## Formation energy, maximum zone-centre phonon frequency without LO shift and volume per atom for a set of crystals of three elements

Using VASP at the PBEsol level, we obtained the formation energy, maximum zone-centre phonon frequency without LO shift and volume per atom of 12 crystals of three elements, as listed below.

```
crystal            formation energy (eV/atom)  max. phonon at Γ, no LO shift (cm⁻¹)  volume per atom (Å³)
TaAlO4 (P-4m2)                         −2.837                                 770.7                 9.761
SrPdTe (I4_1md)                        −1.121                                 182.7                26.348
ZnCd3O4 (Cmmm)                         −1.115                                 479.0                12.280
Hf4CN (Cmmm)                           −1.050                                 640.0                15.466
IrRuSi2 (P4/mmm)                       −0.524                                 419.5                12.786
ZnSnS2 (Pmm2)                          −0.406                                 228.3                20.589
Fe2SeS (P-6m2)                         −0.256                                 329.0                12.757
Ge3SeS2 (I4/mmm)                       −0.251                                 195.5                19.881
TaNbRu2 (Heusler)                      −0.205                                 149.8                15.461
BaMg2Tl (Heusler)                      −0.150                                 186.8                27.758
TlAgSe2 (I-42d)                        −0.149                                 177.7                28.420
Hg2PCl (P3m1)                          −0.131                                 293.3                27.935
```

Crystals with a larger volume per atom tend to have a lower maximum zone-centre phonon frequency without LO shift. Exceptions do occur. Hg2PCl has a larger volume per atom than TaNbRu2 (27.935 Å³ against 15.461 Å³), yet its maximum zone-centre phonon frequency without LO shift is higher (293.3 cm⁻¹ against 149.8 cm⁻¹). Hf4CN and TaNbRu2 have nearly the same volume per atom (15.466 Å³ and 15.461 Å³) but clearly different maximum zone-centre phonon frequencies without LO shift (640.0 cm⁻¹ and 149.8 cm⁻¹).